**Results for crystals of space group Fm-3m: maximum zone-centre phonon frequency without LO shift and formation energy**

For this report I calculated the maximum zone-centre phonon frequency without LO shift and formation energy of 15 crystals of space group Fm-3m with PET-MAD-S 1.6, using UPET, and the results are collected in the table. I did not calculate the mean atomic mass, since it can be worked out from the chemical formula alone.

| crystal | max. phonon at Γ, no LO shift (cm⁻¹) | formation energy (eV/atom) | mean atomic mass (u) |
|---|---|---|---|
| Rb2GaAuH6 | 961.45 | −0.054 | 44.37 |
| Cs2CdPbH6 | 939.62 | −0.014 | 59.15 |
| CaSiF6 | 711.73 | −3.773 | 22.77 |
| Li3WF6 | 621.27 | −2.401 | 31.86 |
| Na2ScAuF6 | 567.66 | −2.753 | 40.19 |
| YTl2AuCl6 | 321.73 | −1.495 | 90.73 |
| Li3La | 291.52 | 0.123 | 39.93 |
| InCu7 | 260.00 | 0.052 | 69.96 |
| AlIr7 | 254.53 | −0.204 | 171.57 |
| ScPb2PTe6 | 215.33 | −0.002 | 125.59 |
| Nb3W | 194.27 | −0.012 | 115.64 |
| InPt7 | 194.06 | −0.217 | 185.05 |
| InAg7 | 159.66 | −0.003 | 108.74 |
| Au7Sn | 127.95 | 0.022 | 187.19 |
| Cu3Bi | 125.15 | 0.319 | 99.90 |

The mean atomic mass and the maximum zone-centre phonon frequency without LO shift mostly move in opposite directions: when the mean atomic mass is higher, the maximum zone-centre phonon frequency without LO shift is usually lower. For AlIr7 and Cu3Bi, the relation is reversed. The mean atomic mass of AlIr7 is higher (171.57 u against 99.90 u), but its maximum zone-centre phonon frequency without LO shift is higher (254.53 cm⁻¹ against 125.15 cm⁻¹). The comparison of Rb2GaAuH6 with Li3WF6 breaks the tendency too: Rb2GaAuH6 has a higher mean atomic mass, 44.37 u rather than 31.86 u, but a maximum zone-centre phonon frequency without LO shift that is higher, 961.45 cm⁻¹ rather than 621.27 cm⁻¹. The mean maximum zone-centre phonon frequency without LO shift is 633.55 cm⁻¹ among the 3 crystals that contain fluorine and 337.11 cm⁻¹ among those that do not.